# Calculated density, formation energy and volume per atom for crystals that contain silicon

The table lists density, formation energy and volume per atom for 7 crystals that contain silicon, calculated at the MACE-MPA-0 level with MACE. The mean atomic mass is not a calculated result but follows from the formula.

| crystal | structure | density (g/cm³) | formation energy (eV/atom) | volume per atom (Å³) | mean atomic mass (u) |
|---|---|---|---|---|---|
| VWMoSi6 | Fmm2 | 6.92 | -0.438 | 13.312 | 55.47 |
| SnSiO4 | P2_1/c | 5.76 | -2.216 | 10.132 | 35.13 |
| TiCr2Si6 | C222 | 4.70 | -0.388 | 12.589 | 35.60 |
| Si3Ge4Sn | Cm | 4.37 | 0.061 | 23.428 | 61.69 |
| SiGeSn2S8 | Cmm2 | 3.79 | -0.146 | 21.717 | 49.55 |
| SiGeO4 | I-4 | 2.80 | -2.380 | 16.270 | 27.45 |
| ZrTiSi2O8 | P1 | 2.17 | -3.070 | 20.619 | 26.94 |

Si3Ge4Sn has the highest formation energy in the table (0.061 eV/atom), and ZrTiSi2O8 has the lowest formation energy (-3.070 eV/atom). As a rule, though not strictly, mean atomic masses and formation energies rise together in this table. VWMoSi6 and TiCr2Si6 go against this tendency: VWMoSi6 has the higher mean atomic mass (55.47 u against 35.60 u), yet its formation energy is lower (-0.438 eV/atom against -0.388 eV/atom).